For 14 crystals that contain niobium, I calculated the elastic constant C33 and Young's modulus with PET-MAD-S 1.6, using UPET 0.3.1. The values are collected below.

| crystal | C33 (GPa) | Young's modulus (GPa) |
|---|---|---|
| Rb4NbGaF12 (P-3m1) | 24.46 | 28 |
| NbAlC (R3m) | 150.44 | 223 |
| TaNbSi2 (R-3m) | 194.90 | 172 |
| Nb4Cu3 (P6/mmm) | 315.71 | 178 |
| TaNbS2F4 (P4/mmm) | 343.53 | 113 |
| NbPtRu2 (P4/mmm) | 369.74 | 369 |
| TaNbMoP3 (P3m1) | 370.58 | 285 |
| ZrNb4C2N3 (R-3m) | 386.34 | 317 |
| Hf2Nb2CN3 (R-3m) | 391.03 | 335 |
| Ti3Ta2NbC6 (P3m1) | 424.40 | 414 |
| Hf3TaNb2C6 (P-3m1) | 428.25 | 422 |
| HfNb2WN4 (P-6m2) | 531.69 | 403 |
| ZrNbCN (P3m1) | 565.90 | 405 |
| TaNb4N5 (I4/m) | 626.04 | 289 |

- The highest Young's modulus in the table belongs to Hf3TaNb2C6 (422 GPa), and the lowest to Rb4NbGaF12 (28 GPa).
- There is a general tendency for the elastic constant C33 to be higher in crystals whose Young's modulus is higher, with some departures.
- One departure from the trend: Ti3Ta2NbC6 has a higher Young's modulus than TaNb4N5 (414 GPa versus 289 GPa), while its elastic constant C33 is lower (424.40 GPa versus 626.04 GPa).
- Of the crystals listed, 3 contain hafnium. Their mean Young's modulus is 387 GPa, while the others have a mean of 254 GPa.
- TaNbMoP3 and TaNb4N5 are practically equal in Young's modulus (285 GPa, 289 GPa) yet differ clearly in elastic constant C33 (370.58 GPa, 626.04 GPa).

Calculations of this kind do not establish whether all of these crystals can actually be made, and some of them exist only on paper.